# Computed data for crystals of three elements: net spin moments per atom

We calculated the net spin moments per atom of 12 crystals of three elements with r2SCAN+rVV10 in VASP 6.6.1. The table collects the results. Before the calculations, each structure was relaxed with r2SCAN. Mean atomic masses are obtained from the formulas alone and are not results of the calculations.

\begin{tabular}{lrrr}
\hline
crystal & structure & net moment per atom (μB) & mean atomic mass (u) \\
\hline
FeCo2Pd & I4/mmm & 1.77 & 70.03 \\
FeHO2 & Pmn2\_1 & 1.25 & 22.21 \\
RbNiCl3 & P6\_3/mmc & 0.40 & 50.10 \\
Mo3PbO8 & Immm & 0.33 & 51.92 \\
NaNiO2 & C2/m & 0.25 & 28.42 \\
VPbO3 & P4mm & 0.20 & 61.23 \\
Cu2As2O7 & C2/m & 0.18 & 35.36 \\
Ta2CuO6 & P4\_2/mnm & 0.11 & 57.94 \\
Al2CoRh & P4/mmm & 0.09 & 53.95 \\
FeBO3 & R-3c & 0.00 & 22.93 \\
BiFeO3 & R3c & 0.00 & 62.56 \\
KCoF3 & P4/mmm & 0.00 & 31.01 \\
\hline
\end{tabular}

Crystals that contain iron (4 in the table) average 0.76 μB in net spin moment per atom, the others 0.20 μB. Across the table, the net spin moment per atom gives no clear indication of the mean atomic mass.